### Crystals of space group P3m1 that contain germanium: lattice parameter a and density

For 8 crystals of space group P3m1 that contain germanium I calculated lattice parameter a and density with revTPSS. The runs were done in VASP 6.6.1, and the results are in the table. Mean atomic mass comes from the formula alone, not from the calculations.

```
crystal       a (Å)  mean atomic mass (u)  density (g/cm³)
Si2GeC3      3.1252                  27.5            4.225
Ge7Sn        4.1057                  78.4            5.288
Ni6Pt2Si3Ge  3.9812                  74.9           10.613
Si5Ge        3.8744                  35.5            2.868
Si5Ge2Sn     3.9312                  50.5            3.842
Si3Ge        3.8723                  39.2            3.136
Ge7C         3.8470                  65.1            5.296
Co2Ni6Si3Ge  3.8801                  52.2            8.152
```

The lattice parameter a of Ge7Sn is the largest in the set (4.1057 Å), and that of Si2GeC3 is the smallest (3.1252 Å). As a rule, mean atomic mass and lattice parameter a go up together here: a higher mean atomic mass mostly comes with a larger lattice parameter a. The tendency breaks for Ge7C and Si5Ge. Although the mean atomic mass of Ge7C (65.1 u) is higher than that of Si5Ge (35.5 u), the lattice parameter a of Ge7C (3.8470 Å) is smaller than that of Si5Ge (3.8744 Å).